**Calculated lattice parameter a, formation energy and band gap across crystals of space group P4mm that contain sulfur**

Calculations with PBEsol in the unnamed code supply the lattice parameter a, formation energy and band gap of the 8 crystals of space group P4mm that contain sulfur gathered in the following table.

| crystal | a (Å) | formation energy (eV/atom) | band gap (eV) |
|---|---|---|---|
| Mg2ZnHgS4 | 3.67 | -0.861 | 0.0 |
| Sr2Cu2SeSF2 | 3.95 | -2.092 | 1.5 |
| Th2P2SeS | 3.96 | -1.549 | 0.0 |
| BaSrCu2S2F2 | 3.97 | -2.113 | 1.6 |
| Sr2Li2SeSF2 | 4.01 | -2.519 | 3.3 |
| Sr2Au2SeSF2 | 4.08 | -1.921 | 0.3 |
| Pb4TeSe2S | 4.34 | -0.467 | 0.3 |
| W2SO5 | 5.20 | -1.811 | 0.4 |

As a rule, the band gap tends to be smaller where the formation energy is higher. An exception appears with Pb4TeSe2S and Th2P2SeS. Although Pb4TeSe2S has the higher formation energy (-0.467 eV/atom against -1.549 eV/atom), its band gap of 0.3 eV is larger than the 0.0 eV of Th2P2SeS. For the 4 crystals that contain fluorine, the band gap averages 1.7 eV, whereas the other crystals average 0.2 eV.

Band gaps from PBEsol usually come out smaller than measured values.